We look at 8 crystals that contain aluminium in this table. The columns hold the shear modulus and formation energy. Every value was calculated with MACE using MACE-MPA-0.

```
crystal             shear modulus (GPa)  formation energy (eV/atom)
MnAl2B6 (C2/m)                    110.5                      −0.130
Al2NiAg (R-3m)                     36.1                      −0.208
Zr4Al2CO (P-31m)                   67.0                      −1.061
Mg2AlCuS4 (I-42m)                  23.5                      −1.109
ScAl3Ga2N6 (Cm)                    91.7                      −1.173
AlInAg2O4 (P-31m)                  53.0                      −1.608
MgZrAl2O6 (P4/mmm)                122.7                      −2.781
YAl2InO6 (P-3m1)                   83.4                      −2.885
```

Start with the extremes. MnAl2B6 has the highest formation energy in the table, at −0.130 eV/atom. YAl2InO6 has the lowest, at −2.885 eV/atom. Now compare formation energy and shear modulus. In this table there is no clear relation between them. Compare two groups. Group one: the 4 crystals that contain oxygen, with a mean formation energy of −2.084 eV/atom. Group two: the rest, with −0.655 eV/atom.